**Table of defect formation energy and outward shift of the neighbours for point defects in crystals that contain germanium**

With r2SCAN in VASP 6.6.1, the defect formation energy and outward shift of the neighbours were calculated for 12 point defects in crystals that contain germanium, and the table collects the results.

| crystal | crystal structure | defect | defect formation energy (eV) | mean outward shift of neighbours (Å) |
|---|---|---|---|---|
| SiGe4 | C2/m | Si-on-Ge antisite (site 3 of 4), cell of 30 atoms | 0.035 | −0.041 |
| Hf2NiPtGe2 | P-4m2 | Ni vacancy, cell of 23 atoms | 1.947 | −0.061 |
| GeSnSeS | R3m | Se-on-S antisite, cell of 28 atoms | 0.033 | 0.045 |
| Ti4AlGeC2 | P-6m2 | Al-on-Ti antisite (site 1 of 2), cell of 32 atoms | 1.843 | 0.022 |
| Si2Ge3C | P3m1 | C-on-Si antisite (site 1 of 2), cell of 24 atoms | 1.183 | −0.265 |
| Si3Ge3Sn2 | Pm | Ge-on-Si antisite (next to 1 Ge and 3 Sn), cell of 32 atoms | −0.097 | 0.033 |
| SiGe | Imm2 | Si-on-Ge antisite (next to 3 Ge and 1 Si), cell of 32 atoms | 0.032 | −0.035 |
| W3MoSi7Ge | Pmm2 | Ge-on-W antisite (next to 1 Ge and 9 Si), cell of 24 atoms | 5.840 | 0.063 |
| SnGeSiC | P6_3mc | Sn-on-Si antisite, cell of 32 atoms | 1.500 | 0.198 |
| Si3Ge3N8 | Pm | N vacancy (site 2 of 8), cell of 27 atoms | 3.714 | −0.073 |
| Ge | P6_3/mmc | Ge vacancy (site 2 of 2), cell of 31 atoms | 2.542 | −0.147 |
| Si4GeC | Imm2 | C-on-Si antisite (next to 1 C), cell of 30 atoms | 1.553 | −0.311 |

The outward shift of the neighbours does not follow the defect formation energy in any clear way here. The outward shift of the neighbours of the Sn-on-Si antisite in SnGeSiC, 0.198 Å, is the largest in the table, and that of the C-on-Si antisite in Si4GeC, −0.311 Å, is the smallest. A mean outward shift of the neighbours of 0.092 Å holds for the 3 crystals that contain tin, and one of −0.094 Å for the others.